The following table gathers calculated values of the formation energy, density and mean nearest-neighbour distance for 14 crystals of space group P4/mmm. All of them come from PBEsol calculations carried out in VASP 6.6.1.

```
crystal     formation energy (eV/atom)  density (g/cm³)  mean nearest-neighbour distance (Å)
InAuO                             0.01            10.61                                2.324
TiRu5W4                          −0.04            14.78                                2.675
FeNi9Pt2                         −0.07            11.92                                2.486
HfAlC2                           −0.09             8.47                                2.217
InAgO                            −0.26             7.79                                2.271
ZrVB2                            −0.26             5.69                                2.276
TiRu2Mo                          −0.27            10.08                                2.618
ZnIn2GeO6                        −1.07             7.06                                2.004
Cs2SnPbI6                        −1.15             4.75                                3.334
Cs4LiCoBr8                       −1.38             3.48                                2.764
TiNb2N3                          −1.46             7.53                                2.140
Ba2LaAg3O6                       −1.69             6.69                                2.229
Nd2CrFeO6                        −2.55             7.56                                2.040
Sr2Zr3SnO9                       −3.05             5.58                                2.233
```

As a rule, crystals with a higher density also tend to have a higher formation energy, though the tendency is not strict. The tendency breaks down for Nd2CrFeO6 and ZrVB2: Nd2CrFeO6 has the higher density of the two (7.56 g/cm³ against 5.69 g/cm³), yet its formation energy (−2.55 eV/atom) is lower than that of ZrVB2 (−0.26 eV/atom). A further exception involves Ba2LaAg3O6 and Cs2SnPbI6: Ba2LaAg3O6 has the higher density (6.69 g/cm³ against 4.75 g/cm³), yet its formation energy is lower than that of Cs2SnPbI6 (−1.69 eV/atom against −1.15 eV/atom).